This table gives calculated values, not measured ones: the formation energy, density and mean nearest-neighbour distance of 16 crystals that contain zirconium, obtained with MS0 in VASP 6.6.1.

```
crystal	formation energy (eV/atom)	density (g/cm³)	mean nearest-neighbour distance (Å)
Zr4CN3 (Cmmm)	-1.6285	7.08	2.30
ZrS (zinc blende)	-1.0122	4.32	2.49
LaZrN2 (R-3m)	-1.6500	7.38	2.37
Zr3HfO8 (I-42m)	-3.6893	7.11	2.05
ZrNiSi4 (R-3m)	-0.2526	4.66	2.38
CaZrPI (R3m)	-1.1061	4.64	2.80
ZrHfO4 (I4_1/a)	-3.6953	8.25	2.04
ZrS (rock salt)	-1.3982	5.75	2.61
Zr2GaC (P6_3/mmc)	-0.7903	6.48	2.47
ZrHf3O8 (I-42m)	-3.7012	9.42	2.04
ZrIrAs (half-Heusler)	-1.0173	10.53	2.64
LuZrN2 (R-3m)	-1.8745	9.74	2.31
Zr2N2O (I4/mmm)	-2.3205	4.24	2.04
ZrTiO4 (I-4m2)	-3.4815	4.34	1.99
ZrS (NiAs type)	-1.6357	5.79	2.64
YZrN2 (R-3m)	-1.8590	6.58	2.33
```

Where the formation energy is higher, the mean nearest-neighbour distance is mostly larger too. The tendency does not hold between ZrNiSi4 and ZrS (NiAs type): the formation energy is −0.2526 eV/atom for ZrNiSi4 and −1.6357 eV/atom for ZrS (NiAs type), but the mean nearest-neighbour distance is 2.38 Å for ZrNiSi4 and 2.64 Å for ZrS (NiAs type), so ZrNiSi4 has the smaller mean nearest-neighbour distance.